**Results for crystals of four elements: calculated minimum optical phonon frequency, Debye temperature and volume per atom**

Calculations with rigid-ion Morse in LAMMPS provided the minimum optical phonon frequency, Debye temperature and volume per atom of 15 crystals of four elements, which are presented in the following table.

```
crystal             min. optical phonon at Γ (cm⁻¹)  elastic Debye temperature (K)  volume per atom (Å³)
Mg4SiGeO8 (F-43m)                             214.6                         740.61                10.040
TiSiGe2O8 (Cmmm)                              205.9                         850.85                 9.395
Mg2Sc3AlO8 (R-3m)                             181.0                         672.09                11.412
MgSc4ZnO8 (F-43m)                             176.9                         625.04                11.925
MgZnGe2O6 (R3)                                168.9                         621.47                 9.826
CaMgFe4O8 (R3m)                               147.8                         549.53                10.958
LiAlCo2O4 (C2/m)                              131.3                         701.78                 8.628
Sr3ZrTi2O9 (P-3m1)                            109.1                         600.76                12.795
Ti2AlCuO6 (R3)                                102.4                         635.93                 9.501
Ba4ZrSnO8 (C2/m)                               82.4                         371.87                16.709
SrZnSi2O6 (C2/c)                               82.2                         529.10                11.713
BaSr2Zr3O9 (Cmmm)                              71.0                         579.09                14.512
Nd2TiZnO6 (P4/mmm)                             48.9                         509.11                12.323
Zn4SiGeO8 (P3m1)                               48.5                         395.38                10.717
Ba2ZrGeO6 (P4/mmm)                           -150.4                         560.20                13.468
```

- Mg4SiGeO8 shows the highest minimum optical phonon frequency in the set, 214.6 cm⁻¹, while the lowest minimum optical phonon frequency, -150.4 cm⁻¹, is found for Ba2ZrGeO6.
- A positive relation between minimum optical phonon frequency and Debye temperature is apparent. Crystals whose minimum optical phonon frequency is higher generally have a higher Debye temperature, though not in every case.
- An exception is Ba4ZrSnO8. Its minimum optical phonon frequency (82.4 cm⁻¹) is higher than that of Ba2ZrGeO6 (-150.4 cm⁻¹), yet its Debye temperature, 371.87 K, is lower than the 560.20 K of Ba2ZrGeO6.
- MgSc4ZnO8 and LiAlCo2O4 likewise do not follow the tendency. MgSc4ZnO8 shows the higher minimum optical phonon frequency, 176.9 cm⁻¹ compared with 131.3 cm⁻¹ for LiAlCo2O4, but its Debye temperature, 625.04 K, is lower than the 701.78 K of LiAlCo2O4.
- Of the crystals in the table, 3 contain barium. Their minimum optical phonon frequency averages 1.0 cm⁻¹, against 134.8 cm⁻¹ for the others.

The phonon frequencies are tabulated with imaginary values given as negative numbers. Any such value means that the structure, in this form, is not stable.